Minimum direct gap, ionisation energy and electron affinity of films that contain aluminium

The table lists the minimum direct gap, ionisation energy and electron affinity of 18 films that contain aluminium, as calculated with r2SCAN in VASP. The geometries were taken from an earlier relaxation with PBE.

| crystal | crystal structure | film | minimum direct gap (eV) | ionisation energy (eV) | electron affinity (eV) |
|---|---|---|---|---|---|
| Al3AsP2(010) | Imm2 | 17.8 Å | 1.9 | 5.736 | 4.417 |
| AlSb(110) | zinc blende | 11.0 Å | 1.5 | 5.082 | 4.279 |
| Al2PN(11-20) | R3m | 8.7 Å | 1.4 | 5.223 | 4.117 |
| AlB2P3(11-20) | P3m1 | 3.4 Å | 1.8 | 5.858 | 4.068 |
| Al2GaSb2As(11-20) | P3m1 | 8.6 Å | 1.4 | 5.116 | 4.039 |
| Al4Ga2Sb3As3(100) | – | 8 Å, Sb at the surface | 1.2 | 4.870 | 4.033 |
| GaAlSb2(11-20) | R3m | 8.8 Å | 1.2 | 4.932 | 3.993 |
| Al2InSb2As(11-20) | P3m1 | 8.7 Å | 1.4 | 5.104 | 3.979 |
| AlInO3(100) | C2/m | 12.8 Å | 3.1 | 6.972 | 3.959 |
| Al2Ga2InAs5(010) | Cm | 8.2 Å | 1.6 | 5.392 | 3.939 |
| AlP(10-10) | wurtzite | 10.1 Å | 2.3 | 5.958 | 3.789 |
| AlGaInP3(010) | Imm2 | 4.0 Å | 2.0 | 5.749 | 3.753 |
| Al2CO(010) | Ima2 | 7.8 Å | 0.9 | 4.312 | 3.407 |
| Al2GaB3P3N3(10-10) | P31m | 9.6 Å | 1.9 | 5.234 | 3.340 |
| Sc2AlN3(001) | I4/mmm | 13.1 Å | 0.5 | 3.207 | 2.668 |
| ScAlO3(001) | Pnma | 7.5 Å | 4.2 | 6.774 | 2.615 |
| Al2B5N7(110) | – | 9 Å, Al at the surface | 0.5 | 2.919 | 2.429 |
| LiAlO2(11-20) | R-3m | 8.5 Å | 4.2 | 6.173 | 1.984 |

A mean minimum direct gap of 3.1 eV is found for the 4 crystals that contain oxygen. The others average 1.5 eV. As a rule, crystals whose minimum direct gap is larger also have a higher ionisation energy. One departure is seen for AlSb(110), whose minimum direct gap of 1.5 eV is larger than the 1.4 eV of Al2PN(11-20), while its ionisation energy of 5.082 eV is lower than the 5.223 eV of Al2PN(11-20).